**Formation energy, mean nearest-neighbour distance and density of crystals that contain germanium**

Here you will find 15 crystals that contain germanium, each with its formation energy, mean nearest-neighbour distance and density as calculated in VASP 6.6.1 at the PBEsol level.

```
crystal          structure  formation energy (eV/atom)  mean nearest-neighbour distance (Å)  density (g/cm³)
PdPt3SiGe3              Pm                      −0.554                               2.4691             12.3
PdPt7Si7Ge              P1                      −0.696                               2.4284             12.0
LaVGe4                F222                      −0.068                               2.7597              7.0
ZrHfSiGeO8              P2                      −2.974                               1.7878              6.9
Al3Mo3SiGe2             C2                      −0.361                               2.5876              6.9
Hg2GeSnAsP3             P1                       0.019                               2.4284              6.5
Al2Co4Si3Ge             Cm                      −0.553                               2.2936              6.0
GeSn2N4                 Pm                       0.098                               1.9387              5.9
CdCu2GeSe4             I-4                      −0.304                               2.4177              5.7
NaYGe2O6            P4/mmm                      −2.223                               2.0042              5.6
Zr2Ti2Si5Ge3            C2                      −0.593                               2.6108              5.6
GeSn                  P3m1                       0.081                               2.6094              5.6
Hf2SiGeO8             Fmm2                      −2.759                               1.7496              3.3
Si12Ge3Sn              R3m                       0.048                               2.3762              3.3
Ca2Ge         antifluorite                      −0.612                               3.0820              2.8
```

Sorting the crystals by mean nearest-neighbour distance does not bring any clear order into the formation energy. Looking at the mean nearest-neighbour distance, Hf2SiGeO8 is at the low end of the table with 1.7496 Å and Ca2Ge at the high end with 3.0820 Å.